For 9 crystals that contain silicon, the table gives the densities of states near the Fermi level. These are calculated values, obtained with PBE in VASP. The geometries used here come from an earlier relaxation with PBEsol, not with the method that produced the tabulated values. No calculation is behind the mean atomic mass. It is fixed by the composition given in the formula.

| crystal | mean atomic mass (u) | DOS within 0.2 eV of the Fermi level (states/eV per atom) |
|---|---|---|
| MnFe2Si (Heusler) | 48.7 | 1.001 |
| LaFeSi (P4/nmm) | 74.3 | 0.891 |
| TaSiSnC (Pmm2) | 84.9 | 0.540 |
| HfTaSi2 (Pmmn) | 103.9 | 0.413 |
| CoCuSi2 (Pmc2_1) | 44.7 | 0.300 |
| TiSi (Pnma) | 38.0 | 0.296 |
| ZrTiSi2 (Pmc2_1) | 48.8 | 0.294 |
| TiTaSi2Ge2 (C2) | 71.7 | 0.284 |
| TaSiGe (P4/mmm) | 93.9 | 0.266 |

Of all entries, MnFe2Si has the highest density of states near the Fermi level (1.001 states/eV per atom) and TaSiGe has the lowest density of states near the Fermi level (0.266 states/eV per atom). In this table the mean atomic mass and the density of states near the Fermi level show no clear relation to each other. Although the mean atomic mass of MnFe2Si (48.7 u) nearly matches that of ZrTiSi2 (48.8 u), the density of states near the Fermi level of MnFe2Si is 1.001 states/eV per atom, well away from the 0.294 states/eV per atom of ZrTiSi2. The 3 crystals that contain titanium have a mean density of states near the Fermi level of 0.291 states/eV per atom. The others average 0.569 states/eV per atom.